This exercise uses 8 crystals of space group Cmmm. Their shear modulus and volume per atom come from calculations with PET-OMAD-S in UPET.

| crystal | shear modulus (GPa) | volume per atom (Å³) |
|---|---|---|
| HfNb7N8 | 136.33 | 10.615 |
| Sc3GaN4 | 132.68 | 10.744 |
| W2SeO9 | 113.62 | 13.992 |
| NbMo5 | 85.35 | 15.653 |
| TaSi | 69.12 | 15.387 |
| BiVO4 | 68.71 | 12.684 |
| HfWS4 | 33.75 | 19.897 |
| Sn4TeSeS2 | 22.72 | 26.293 |

- The shear modulus ranges from 22.72 GPa for Sn4TeSeS2 to 136.33 GPa for HfNb7N8.
- Crystals with a larger volume per atom mostly have a lower shear modulus.
- The trend has exceptions. One is NbMo5. Its volume per atom is 15.653 Å³, above the 12.684 Å³ of BiVO4. But its shear modulus, 85.35 GPa, is higher than the 68.71 GPa of BiVO4.